# Films that contain antimony: work function and mean nearest-neighbour distance

The table below lists the calculated work function and mean nearest-neighbour distance of 10 films that contain antimony, obtained with PBEsol in SIESTA 5.4.2.

| crystal | crystal structure | film | work function (eV) | mean nearest-neighbour distance (Å) |
|---|---|---|---|---|
| YSb(001) | rock salt | 18.4 Å | 4.0 | 3.03 |
| TiCuSb(11-20) | P6_3/mmc | 9.0 Å | 4.1 | 2.66 |
| YAgSb2(100) | P4/nmm | 6.4 Å | 4.2 | 2.95 |
| Au3Sn8Sb4(001) | – | 10 Å, Sb at the surface | 4.2 | 2.82 |
| GaInBiSb(11-20) | R3m | 6.8 Å | 4.3 | 2.76 |
| TiGaSb(100) | Fdd2 | 5.3 Å | 4.4 | 2.63 |
| CaCo2SbAs(101) | – | 7 Å, Sb at the surface | 4.4 | 2.43 |
| Ni3Sb4(001) | C2/m | 5.2 Å | 4.4 | 2.57 |
| Ni4Au2SnSb(110) | – | 9 Å, Sb at the surface | 4.7 | 2.59 |
| Ga2SbAs(11-20) | R3m | 6.3 Å | 4.7 | 2.52 |

Next, set mean nearest-neighbour distance against work function. On the whole, the crystals with a larger mean nearest-neighbour distance are those with a smaller work function. Against the tendency, Ni4Au2SnSb(110) combines a larger mean nearest-neighbour distance than CaCo2SbAs(101) (2.59 Å against 2.43 Å) with a work function that is larger (4.7 eV against 4.4 eV).